Gold-doped crystals: substitution energy and distance to the site's neighbours

The table lists substitution energy and distance to the site's neighbours for 11 gold-doped crystals, calculated with PET-MAD-S 1.6 in UPET 0.3.1.

```
crystal     crystal structure                                                                 defect  substitution energy (eV)  mean distance to neighbours (Å)
MoP                   WC type                                             Au-doped, cell of 36 atoms                     3.291                             2.55
NiRuSi4                P4/mmm                                             Au-doped, cell of 24 atoms                     1.635                             2.56
HgZnTe2                   R3m                                             Au-doped, cell of 28 atoms                     1.339                             2.75
WMo7                    Im-3m                                             Au-doped, cell of 32 atoms                     1.325                             2.79
In2HgSe4                  I-4                                             Au-doped, cell of 35 atoms                     1.274                             2.61
Al3Pd2                   C2/m  Au-doped, −1.5% biaxial strain in the (11-20) plane, cell of 30 atoms                     0.926                             2.71
CuAg4PdSn2                 Pm                                             Au-doped, cell of 32 atoms                     0.541                             2.96
ZnAgPt2                P4/mmm                                             Au-doped, cell of 32 atoms                     0.080                             2.87
Ag3Pt              Cu3Au type                                             Au-doped, cell of 32 atoms                    −0.049                             2.88
AlAg                     P2/m                                             Au-doped, cell of 32 atoms                    −0.314                             2.89
Al3Ag                    C2/m                                             Au-doped, cell of 36 atoms                    −0.505                             2.84
```

As a rule, the entries with higher substitution energies show smaller distances to the site's neighbours. Compare Au-doped CuAg4PdSn2 with Au-doped Al3Ag: substitution energy 0.541 eV and −0.505 eV, distance to the site's neighbours 2.96 Å and 2.84 Å. Here the higher substitution energy comes with the larger distance to the site's neighbours. For the remaining entries the mean distance to the site's neighbours is 2.66 Å, against 2.89 Å for the 5 that contain silver. The defects carry no charge. Each energy assumes atoms are exchanged with the pure elements.